The table below lists the minimum direct gap and mean nearest-neighbour distance of 15 crystals of space group P-3m1. All values were calculated with rev-vdW-DF2 using CP2K.

```
crystal    minimum direct gap (eV)  mean nearest-neighbour distance (Å)
MgH2O2                       4.281                                1.208
Cs2PtF6                      2.625                                2.239
Rb2PtF6                      2.558                                2.193
Na2PtF6                      2.361                                2.104
AlGa2N3                      2.205                                2.091
Ag2PtF6                      1.951                                2.112
HfSnS4                       1.604                                2.582
YAl5N6                       1.259                                2.090
ZrHf2Se6                     1.098                                2.691
Y2Ge2Te5                     0.984                                3.016
ZrSn3Se8                     0.777                                2.758
CdPb2SeS2                    0.705                                2.918
BaZn2P2                      0.626                                2.642
HfSn3S8                      0.341                                2.591
Cd2Bi2Se5                    0.235                                2.878
```

If we compare the mean nearest-neighbour distance with the minimum direct gap, we see a general tendency for a larger mean nearest-neighbour distance to come with a smaller minimum direct gap. An exception is Cs2PtF6. Its mean nearest-neighbour distance (2.239 Å) is larger than that of YAl5N6 (2.090 Å), while its minimum direct gap (2.625 eV) is larger than that of YAl5N6 (1.259 eV). The minimum direct gap ranges from 0.235 eV for Cd2Bi2Se5 to 4.281 eV for MgH2O2.